## Films that contain yttrium: mean nearest-neighbour distance, work function and surface energy

Logged here are 14 films that contain yttrium with their mean nearest-neighbour distance, work function and surface energy, computed at the PBEsol level using VASP 6.6.1.

| crystal | crystal structure | film | mean nearest-neighbour distance (Å) | work function (eV) | surface energy (J/m²) |
|---|---|---|---|---|---|
| YScInN3(100) | C2/m | 4.9 Å | 2.25 | 3.15 | 2.69 |
| YScAs2(110) | P4/mmm | 11.2 Å | 2.75 | 4.17 | 0.74 |
| YRh2Si2(100) | I4/mmm | 8.0 Å | 2.48 | 4.28 | 2.18 |
| YAl(110) | CsCl type | 7.6 Å | 3.09 | 3.72 | 1.32 |
| YSn3(111) | Cu3Au type | 10.7 Å | 3.14 | 3.94 | 0.51 |
| YPtSb(110) | half-Heusler | 9.2 Å | 2.74 | 3.61 | 1.31 |
| YSb(110) | rock salt | 13.0 Å | 3.02 | 4.00 | 1.17 |
| YCu(110) | CsCl type | 4.8 Å | 2.72 | 3.18 | 1.16 |
| YHg(110) | CsCl type | 13.0 Å | 3.13 | 3.66 | 1.02 |
| YBi(001) | rock salt | 15.6 Å | 3.08 | 4.10 | 0.58 |
| YAl3(0001) | P6_3/mmc | 4.6 Å | 2.75 | 3.67 | 1.27 |
| YMg2(10-10) | P6_3/mmc | 15.6 Å | 3.10 | 3.39 | 0.95 |
| LuYPCl(11-20) | R3m | 7.8 Å | 2.66 | 3.08 | 1.15 |
| Y2AlNi2(100) | Immm | 8.3 Å | 2.56 | 3.63 | 1.54 |

For surface energy, the extremes are YScInN3(100) at 2.69 J/m² and YSn3(111) at 0.51 J/m², the former being the highest and the latter the lowest in the set. Where the surface energy is higher, the mean nearest-neighbour distance is mostly smaller, though not in every case. YAl(110) goes against this: its surface energy is higher than that of LuYPCl(11-20) (1.32 J/m² against 1.15 J/m²), yet its mean nearest-neighbour distance is larger (3.09 Å against 2.66 Å). Likewise for YHg(110) and YBi(001), where YHg(110) has the higher surface energy of the two at 1.02 J/m² (against 0.58 J/m² for YBi(001)) but a mean nearest-neighbour distance of 3.13 Å, which is larger than the 3.08 Å found for YBi(001).